This table holds calculated volume per atom and Poisson's ratio for 12 crystals that contain nitrogen. The method is PET-OMat-S, and the program is UPET.

| crystal | structure | volume per atom (Å³) | Poisson's ratio |
|---|---|---|---|
| Al3AsPN | Imm2 | 17.45 | 0.2591 |
| YInN2 | Pm | 13.89 | 0.2679 |
| AlGa2BP2N2 | Pm | 13.81 | 0.2323 |
| Zr2Ti3N5 | Immm | 10.69 | 0.2666 |
| Al2In3BN6 | P31m | 12.31 | 0.2873 |
| Hf2NbCN2 | Imm2 | 11.71 | 0.2581 |
| V3In2N | P4_132 | 14.17 | 0.3146 |
| AlGa3P3N | Pmm2 | 17.99 | 0.2398 |
| Sc4GaN5 | R-3m | 11.19 | 0.2691 |
| V3CN2 | Immm | 8.88 | 0.2907 |
| Sc3GaN4 | P4/mmm | 11.19 | 0.2129 |
| Hf2SiN3 | C2/m | 10.59 | 0.2443 |

The Poisson's ratio ranges from 0.2129 for Sc3GaN4 up to 0.3146 for V3In2N. Sorting by volume per atom does not bring the Poisson's ratio into any clear order.